Below are calculated values for 11 crystals of three elements. The table gives the extinction coefficient at 193 nm, onset of strong absorption and reflectance at 589 nm, computed with r2SCAN (shifted to the HSE03 gap) in VASP.

| crystal | extinction coefficient at 193 nm | onset of absorption above 10 per μm (eV) | reflectance at 589 nm (%) |
|---|---|---|---|
| ZnCN2 (R-3m) | 1.4 | 5.17 | 13.6 |
| Mo3Si4Ge2 (C2) | 3.7 | 1.38 | 55.9 |
| CaAg2S2 (P-3m1) | 1.7 | 3.45 | 21.2 |
| AlAgSe2 (I-42d) | 1.5 | 3.59 | 20.6 |
| GaInS3 (Cc) | 1.5 | 3.72 | 18.4 |
| Al7InN8 (P-3m1) | 0.2 | 6.15 | 15.0 |
| Ga3InS6 (P1) | 1.6 | 3.83 | 18.5 |
| CdCN2 (R-3m) | 0.9 | 5.00 | 12.0 |
| MoSiGe (P3_212) | 3.7 | 1.33 | 55.9 |
| Mo3SiGe5 (C2) | 3.7 | 1.12 | 55.2 |
| GaIn3S6 (P1) | 1.5 | 3.60 | 18.7 |

The onset of strong absorption and the reflectance at 589 nm tend to move in opposite directions. A higher onset of strong absorption usually comes with a lower reflectance at 589 nm. Al7InN8 and CdCN2 break the tendency. With 6.15 eV, Al7InN8 has a higher onset of strong absorption than CdCN2, which has 5.00 eV. Yet the reflectance at 589 nm of Al7InN8, 15.0 %, is higher than that of CdCN2, 12.0 %. The mean reflectance at 589 nm is 55.7 % for the 3 crystals that contain molybdenum, and 17.2 % for the others.